Table of work function and density of states near the Fermi level for films with (0001) faces

This table holds the work function and density of states near the Fermi level that I calculated for 10 films with (0001) faces. The calculations were done with r2SCAN in GPAW. Before these calculations, I had relaxed the crystal structures with PBEsol.

\begin{tabular}{lrrrr}
\hline
crystal & crystal structure & film & work function (eV) & DOS within 0.2 eV of the Fermi level (states/eV per atom) \\
\hline
Al(0001) & P6\_3/mmc & 7.1 Å & 3.87 & 0.328 \\
Pb(0001) & hcp & 17.5 Å & 3.87 & 0.493 \\
HfCu2P2(0001) & P-3m1 & 12.1 Å & 4.44 & 0.139 \\
Ge2Pb3(0001) & – & 15 Å, Ge at the surface & 4.48 & 0.530 \\
Pb3Sb2(0001) & – & 15 Å, Sb at the surface & 4.61 & 0.604 \\
Ga2Pt2Ge(0001) & – & 10 Å, Ge at the surface & 4.64 & 0.468 \\
Cu(0001) & hcp & 4.1 Å & 4.79 & 0.338 \\
Ru(0001) & hcp & 6.4 Å & 4.96 & 0.864 \\
TiTa(0001) & – & 9 Å, Ta at the surface & 5.04 & 1.664 \\
IrRu(0001) & – & 9 Å, Ir at the surface & 5.44 & 0.849 \\
\hline
\end{tabular}

- The work function and the density of states near the Fermi level tend to rise together: a larger work function usually comes with a higher density of states near the Fermi level.
- Cu(0001) and Ge2Pb3(0001) are an exception. Cu(0001) has the larger work function (4.79 eV against 4.48 eV). Yet its density of states near the Fermi level is lower, at 0.338 states/eV per atom against 0.530 states/eV per atom.
- I separated the 3 crystals that contain lead from the rest. Their mean work function is 4.32 eV, that of the rest 4.74 eV.